Using VASP 6.6.1 with r2SCAN, the density of states near the Fermi level and volume per atom were calculated for 15 crystals of space group Fmmm. The table below shows what came out.

```
crystal   DOS within 0.2 eV of the Fermi level (states/eV per atom)  volume per atom (Å³)
W2MoSi6                                                       0.067                  13.4
AgRe2                                                         0.586                  15.8
Pt6Si2Ge                                                      0.248                  15.9
Ta2F                                                          0.559                  16.0
Ti2W3                                                         1.058                  16.0
AgW2                                                          0.657                  16.3
TaMo2                                                         0.495                  16.4
TaW2                                                          0.427                  16.5
Ta2WMo2                                                       0.549                  16.6
Nb2Ag                                                         0.649                  17.6
ScNbSi                                                        0.466                  17.6
GaAuTeS                                                       0.573                  22.6
Rb2Cu3S4                                                      0.863                  24.0
MgSnPb                                                        0.462                  26.4
CdSnPb                                                        0.415                  27.5
```

It is natural to ask whether the volume per atom and the density of states near the Fermi level are linked. For the crystals in this table, there is no clear sign that they are. The volume per atom spans a range from 13.4 Å³ for W2MoSi6 up to 27.5 Å³ for CdSnPb. These are the smallest and largest values in the table. We can split the table into two groups. The 5 crystals that contain tungsten have an average volume per atom of 15.8 Å³, and the other crystals average 20.0 Å³.